## Bulk modulus and volume per atom of crystals that contain copper

Calculated bulk modulus and volume per atom of 6 crystals that contain copper are given below. Method: PBEsol. Program: the unnamed code. Mean atomic mass is fixed by the formula and is not a calculated quantity.

| crystal | bulk modulus (GPa) | mean atomic mass (u) | volume per atom (Å³) |
|---|---|---|---|
| BaCuGe3 (Fmm2) | 70 | 83.75 | 20.48 |
| In4CuAg (I422) | 72 | 105.12 | 20.44 |
| Cu2AuPdSn2 (P4/nmm) | 121 | 111.32 | 16.99 |
| ScCu2 (I4/mmm) | 116 | 57.35 | 14.52 |
| AlCu (P4/mmm) | 125 | 45.26 | 12.97 |
| Ti3Co4Cu (R-3m) | 205 | 55.36 | 11.97 |

Volume per atom ranges from 11.97 Å³ for Ti3Co4Cu to 20.48 Å³ for BaCuGe3. The table shows a tendency toward a lower bulk modulus in crystals with a larger volume per atom. Cu2AuPdSn2 and ScCu2 depart from this. The volume per atom of Cu2AuPdSn2 is larger (16.99 Å³ against 14.52 Å³), but its bulk modulus is higher (121 GPa against 116 GPa).